**Computed minimum direct gap and formation energy of crystals that contain bismuth**

Tabulated are calculated minimum direct gap and formation energy (PBE, GPAW) for 12 crystals that contain bismuth.

| crystal | structure | minimum direct gap (eV) | formation energy (eV/atom) |
|---|---|---|---|
| Si4BiSb3O14 | R-3m | 2.5 | -1.75 |
| AgBiSe2 | P3m1 | 1.2 | -0.16 |
| NaSn2BiO6 | C2/m | 2.1 | -1.41 |
| KTi2BiO6 | P4/mmm | 2.2 | -2.36 |
| Ba2TaBiO6 | Fm-3m | 2.6 | -2.49 |
| LiBiI4 | Imma | 1.7 | -0.85 |
| Na2Bi2TeS3 | Cm | 1.3 | -0.68 |
| CsBiF6 | R-3 | 3.0 | -2.25 |
| Sr2NbBiO6 | Pmm2 | 2.1 | -2.37 |
| ScAlBi2 | R3m | 0.5 | -0.05 |
| La2AlBiO6 | P-6m2 | 2.8 | -2.64 |
| Cs2RbBiH6 | Fm-3m | 2.2 | 0.03 |

Crystals with a higher formation energy mostly have a smaller minimum direct gap. Cs2RbBiH6 and LiBiI4 run against this trend. The formation energy of Cs2RbBiH6 is higher (0.03 eV/atom against -0.85 eV/atom), but its minimum direct gap is larger (2.2 eV against 1.7 eV). A mean formation energy of -2.17 eV/atom holds for the 6 crystals that contain oxygen, compared with -0.66 eV/atom for the others.